This data set lists the maximum shift of a host atom, outward shift of the neighbours and density of states near the Fermi level of 13 point defects in crystals that contain aluminium. All values were calculated with PBEsol in Quantum ESPRESSO 7.5.

| crystal | crystal structure | defect | max. shift of a host atom (Å) | mean outward shift of neighbours (Å) | DOS within 0.4 eV of the Fermi level (states/eV per atom) |
|---|---|---|---|---|---|
| ZrAl2 | P6_3/mmc | Al vacancy (site 2 of 2), cell of 35 atoms | 0.20 | -0.18 | 0.509 |
| Al4CuRu | R-3m | Al vacancy (10-fold site), cell of 23 atoms | 0.34 | -0.06 | 0.441 |
| YAl8Cu4 | I4/mmm | Cu vacancy, cell of 25 atoms | 0.08 | -0.04 | 0.277 |
| AlCu3 | Pmmn | Al vacancy, cell of 31 atoms | 0.05 | -0.03 | 0.311 |
| TiNb2Al9 | C2/m | Nb vacancy, cell of 35 atoms | 0.16 | -0.02 | 0.302 |
| Ti3Al5 | Pmmm | Al vacancy (site 3 of 4), cell of 31 atoms | 0.08 | -0.02 | 0.656 |
| AlNiCu | P3m1 | Ni-on-Cu antisite, cell of 27 atoms | 0.03 | -0.01 | 0.601 |
| AlRu | CsCl type | Ru-on-Al antisite, cell of 32 atoms | 0.02 | 0.00 | 0.814 |
| Zr4Al2CN | P-3m1 | N vacancy, cell of 31 atoms | 0.06 | 0.06 | 0.504 |
| Al2CoRu | Heusler | Al-on-Ru antisite, cell of 32 atoms | 0.09 | 0.09 | 0.372 |
| Al2Cu | antifluorite | Al-on-Cu antisite, cell of 24 atoms | 0.13 | 0.13 | 0.268 |
| AlPd | CsCl type | Pd-on-Al antisite, cell of 32 atoms | 0.14 | 0.14 | 0.321 |
| Ti3AlN4 | P-43m | Al vacancy, cell of 31 atoms | 0.28 | 0.28 | 0.493 |

At 0.28 Å, the outward shift of the neighbours of the Al vacancy in Ti3AlN4 is the largest in the table, whereas that of the Al vacancy in ZrAl2, at -0.18 Å, is the smallest. No consistent link between outward shift of the neighbours and density of states near the Fermi level is apparent in these data.